Listed here are 10 crystals that contain tin with their Fermi velocity and density, each obtained from an r2SCAN calculation in the unnamed code.

| crystal | structure | mean Fermi velocity (×10⁵ m/s) | density (g/cm³) |
|---|---|---|---|
| InSn | C2/m | 13.49 | 7.212 |
| SiSn | I-4m2 | 12.89 | 5.658 |
| Ag2AuSn | P-6m2 | 12.09 | 11.317 |
| InCuSn | half-Heusler | 11.64 | 7.702 |
| Cu2Sn | I4/mmm | 11.47 | 8.770 |
| AgSn3 | I4/mmm | 10.46 | 7.786 |
| AgAu2Sn | P-6m2 | 8.49 | 11.863 |
| CoCuSn2 | P-3m1 | 5.79 | 8.502 |
| CoNiSn2 | P4/mmm | 4.04 | 9.631 |
| ScPdSn | half-Heusler | 3.70 | 6.938 |

As far as this table goes, knowing the density says little about the Fermi velocity. The highest density in the table belongs to AgAu2Sn, at 11.863 g/cm³, and the lowest to SiSn, at 5.658 g/cm³. For the rest of the table the mean density is 7.773 g/cm³, whereas the 3 crystals that contain silver average 10.322 g/cm³.